This table presents the bulk modulus and density of 9 crystals that contain selenium. The values were computed with Stillinger-Weber using LAMMPS.

| crystal | bulk modulus (GPa) | density (g/cm³) |
|---|---|---|
| Zn5HgTe3Se3 (P3m1) | 68.4 | 6.06 |
| Zn3Hg5Se7S (R3m) | 59.3 | 7.23 |
| CdHg3TeSeS2 (Amm2) | 55.0 | 7.35 |
| Zn4Te2SeS (P1) | 81.9 | 5.23 |
| ZnHg7Te5Se3 (R3m) | 46.8 | 7.89 |
| Cd5HgSe3S3 (P3m1) | 57.3 | 5.77 |
| Zn6Se5S (P3m1) | 68.9 | 5.08 |
| Zn2Cd4Se3S3 (Pc) | 64.6 | 5.17 |
| Cd4TeSeS2 (I-4) | 54.0 | 5.41 |

At the upper end of the range of densities stands ZnHg7Te5Se3 with 7.89 g/cm³, and at the lower end Zn6Se5S with 5.08 g/cm³. As a rule, those crystals whose bulk modulus is higher have a density that is lower. An exception is Zn3Hg5Se7S compared with Cd4TeSeS2. Its bulk modulus is higher: 59.3 GPa versus 54.0 GPa. Its density is higher: 7.23 g/cm³ versus 5.41 g/cm³. With bulk moduli of 55.0 GPa and 54.0 GPa, CdHg3TeSeS2 and Cd4TeSeS2 are almost alike in this respect, whereas their densities, 7.35 g/cm³ and 5.41 g/cm³, are clearly apart. The 5 crystals that contain mercury have a mean density of 6.86 g/cm³, compared with 5.22 g/cm³ for the others. The calculations say nothing about whether all of these crystals can be prepared, and some of them have so far existed only on paper.